Here we collect 7 crystals of two elements and their density and basal-plane lattice thermal conductivity at 300 K. Every value was calculated with rVV10, using VASP.

```
crystal,structure,density (g/cm³),basal-plane lattice thermal conductivity at 300 K (W/(m K))
MoS2,P6_3/mmc,4.8,79.7
MoSe2,P6_3/mmc,6.6,38.1
MoSe2,R3m,6.6,37.4
WSe2,P6_3/mmc,8.8,44.2
MoTe2,P6_3/mmc,7.3,19.4
WS2,P6_3/mmc,7.4,159.7
WTe2,R3m,9.0,20.2
```

In this table the basal-plane lattice thermal conductivity at 300 K and the density do not seem to be related in any clear way. Here is a series where one element moves down its group: MoS2 79.7 W/(m K), MoSe2 (P6_3/mmc) 38.1 W/(m K), MoTe2 19.4 W/(m K). The basal-plane lattice thermal conductivity at 300 K falls at every step.